## Crystals that contain phosphorus: calculated band gaps

For 7 crystals that contain phosphorus, the band gaps were computed with r2SCAN+rVV10. The program used was VASP. The table summarises the results. The mean atomic mass is included for comparison. It is fixed by the formula and is not a computed result.

| crystal | mean atomic mass (u) | band gap (eV) |
|---|---|---|
| LiMgP (half-Heusler) | 20.74 | 1.85 |
| GaP (zinc blende) | 50.35 | 1.79 |
| Al3SbAsP (P3m1) | 51.43 | 0.71 |
| NbFeP (half-Heusler) | 59.91 | 0.72 |
| Al2GaInSb2P2 (Cm) | 68.00 | 0.33 |
| AgMoP2Se6 (C2) | 73.96 | 0.93 |
| GaIn4As3P2 (Imm2) | 81.57 | 0.52 |

- The band gap ranges from 0.33 eV for Al2GaInSb2P2 to 1.85 eV for LiMgP.
- There is a general tendency for the band gap to be smaller where the mean atomic mass is higher.
- The tendency does not hold for every pair. Compare AgMoP2Se6 and Al3SbAsP: AgMoP2Se6 has the higher mean atomic mass (73.96 u against 51.43 u), while its band gap is larger (0.93 eV against 0.71 eV).